# Calculated work function, density of states near the Fermi level and surface energy of films with (100) faces

For 8 films with (100) faces, the work function, density of states near the Fermi level and surface energy given below were calculated with PBEsol using VASP.

\begin{tabular}{lrrrrr}
\hline
crystal & crystal structure & film & work function (eV) & DOS within 0.2 eV of the Fermi level (states/eV per atom) & surface energy (J/m²) \\
\hline
Ge3C(100) & P-4m2 & 12.7 Å & 4.43 & 0.16 & 0.728 \\
Zr2SiGe(100) & Pmn2\_1 & 7.6 Å & 3.59 & 0.50 & 1.877 \\
IrO2(100) & rutile & 17.9 Å & 6.13 & 0.66 & 2.228 \\
TaVN2(100) & Imm2 & 7.1 Å & 4.32 & 0.68 & 3.425 \\
TaMoN2(100) & Imm2 & 4.3 Å & 4.00 & 0.72 & 2.909 \\
Cu2Sb(100) & P4/nmm & 4.0 Å & 4.85 & 0.77 & 0.888 \\
Ta3Ga2(100) & P4/mbm & 6.9 Å & 4.40 & 0.78 & 2.937 \\
TiCd(100) & P4/nmm & 10.0 Å & 3.70 & 0.99 & 1.542 \\
\hline
\end{tabular}

IrO2(100) has the largest work function in the table, at 6.13 eV, and Zr2SiGe(100) the smallest, at 3.59 eV. No consistent connection between work function and surface energy appears in the table. The work function of Ge3C(100) (4.43 eV) is close to that of Ta3Ga2(100) (4.40 eV), while the surface energy is 0.728 J/m² and 2.937 J/m² respectively.